Minimum direct gap and effective electron mass calculated for crystals of space group C2/m that contain oxygen

Here we turn to 13 crystals of space group C2/m that contain oxygen, whose minimum direct gap and effective electron mass were calculated with WC. All calculations were made in SIESTA, and the table below sets out the results. All crystal structures were first relaxed with a different method, namely PBE, and then used in these calculations.

```
crystal    minimum direct gap (eV)  electron mass (mₑ)
Bi4PClO4                      0.34                0.18
In2O3                         0.56                0.12
AlInCu2O4                     1.00                0.47
ZrHfGe2O8                     1.14                0.32
ZnSnO3                        1.60                0.25
ZrHfSn2O8                     1.80                0.32
Ga2O3                         1.81                0.21
Mg2As2O7                      2.87                0.39
Lu2O3                         3.90                0.38
Sr2MgB2O6                     4.48                0.47
Al2O3                         4.57                0.37
LuYSi2O7                      4.69                0.48
YAlSi2O7                      4.71                0.49
```

The effective electron mass spans a range from 0.12 mₑ for In2O3 up to 0.49 mₑ for YAlSi2O7. A larger minimum direct gap mostly goes together with a larger effective electron mass in this table, although some crystals depart from this. Exceptions exist, and Ga2O3 and AlInCu2O4 provide one. Although Ga2O3 has the larger minimum direct gap of the two, 1.81 eV against 1.00 eV, its effective electron mass of 0.21 mₑ is smaller than that of AlInCu2O4, 0.47 mₑ. Another departure concerns Al2O3 and Mg2As2O7. Although Al2O3 has the larger minimum direct gap of the two, 4.57 eV as opposed to 2.87 eV, it shows the smaller effective electron mass: 0.37 mₑ against 0.39 mₑ for Mg2As2O7. Consider the series Al2O3 0.37 mₑ, Ga2O3 0.21 mₑ, In2O3 0.12 mₑ. One element is replaced by the next one down its group, and each time the effective electron mass decreases.